# Computed density and volume per atom of selected crystals of two elements

17 crystals of two elements are listed below with their density and volume per atom. All values were calculated with r2SCAN in VASP 6.6.1.

```
crystal,structure,density (g/cm³),volume per atom (Å³)
ZnO,P6_3mc,5.7,11.86
CdO2,CdI2 type,6.7,12.00
In2O3,Ia-3,7.0,13.17
RuS3,Cu3Au type,5.5,15.01
MnSi,rock salt,4.6,15.02
NbRu,Cmmm,10.2,15.75
PtS,P4_2/mmc,10.1,18.67
BeTe,rock salt,5.9,19.32
Sn2O,CdI2 type,7.1,19.68
Zr3Si,Cu3Au type,6.3,19.95
InPd,rock salt,9.1,20.15
Si3Ge,P3m1,3.1,20.71
AuSn,NiAs type,11.4,23.05
As2Te,I4_1/amd,6.3,24.31
In3As,Cu3Au type,7.0,24.84
Al2Ru,Pn-3m,3.4,25.25
PbTe,wurtzite,6.5,42.99
```

Of all entries, AuSn shows the highest density (11.4 g/cm³) and Si3Ge the lowest density (3.1 g/cm³). In this set, the density is no guide to the volume per atom. Density equals the mean atomic mass divided by the volume per atom. With mass in u and volume in Å³, multiply by 1.6605 to get g/cm³. The mean density is 4.7 g/cm³ among the 3 crystals that contain silicon and 7.3 g/cm³ among the others.